The 8 crystals of space group I-4m2 in the table were treated with revTPSS in VASP 6.6.1, and their band gaps are given as calculated. The crystal structures had been relaxed beforehand with PBE. The column of mean atomic mass is fixed by the composition and does not depend on the calculations.

| crystal | mean atomic mass (u) | band gap (eV) |
|---|---|---|
| NbSi4C5 | 26.5 | 0.00 |
| VGaO4 | 30.8 | 0.52 |
| ScTaSi2O8 | 34.2 | 3.63 |
| Al3As2N | 40.8 | 0.29 |
| LaTaSi2O8 | 42.0 | 3.03 |
| Ga5As3P2 | 63.5 | 0.83 |
| GaIn2As2N | 77.2 | 0.00 |
| CdHg4S5 | 107.5 | 0.00 |

A mean band gap of 2.39 eV is found for the 3 crystals that contain oxygen, compared with 0.22 eV for all others. Ranked by mean atomic mass, the crystals show no orderly sequence in band gap.